For 14 crystals that contain copper, the table gives the Poisson's ratio and formation energy. These are calculated values, obtained with MACE-MPA-0 in MACE. The mean atomic mass is fixed by the composition, so it is given here without any calculation.

```
crystal             mean atomic mass (u)  Poisson's ratio  formation energy (eV/atom)
Sc2CuO4 (I4/mmm)                   31.06           0.3674                       -2.66
AlGaCu2O4 (P2/m)                   35.97           0.3134                       -1.82
ScCuSO (Pmm2)                      39.14           0.2857                       -1.73
Al8Cu3Ru (C2)                      42.30           0.3360                       -0.27
Al6Ni5Cu (Cmmm)                    43.24           0.3267                       -0.59
BaSrCuO3 (Pmmn)                    56.08           0.2764                       -2.14
Co7Cu (C2/m)                       59.51           0.2863                        0.06
AlCoCuRu (F-43m)                   62.63           0.3292                       -0.12
Co3Cu2Ru (P3m1)                    67.49           0.3137                        0.11
MnCoCuPd (Pmm2)                    70.96           0.3028                        0.04
CaCu2SnSe4 (I-42m)                 75.22           0.4070                       -0.65
Zn2Cu4GeSnSe8 (C2)                 75.50           0.3219                       -0.38
Nb6CoCu (Pm-3)                     84.99           0.3288                        0.01
Cu2PtRh (P3m1)                    106.27           0.3385                        0.01
```

Of all the crystals in the table, CaCu2SnSe4 has the highest Poisson's ratio, 0.4070, and BaSrCuO3 the lowest, 0.2764. We find no clear connection between the Poisson's ratio and the mean atomic mass of these crystals. With Poisson's ratios of 0.3267 and 0.3219, Al6Ni5Cu and Zn2Cu4GeSnSe8 are almost alike in this respect, yet the mean atomic mass is 43.24 u for the one and 75.50 u for the other.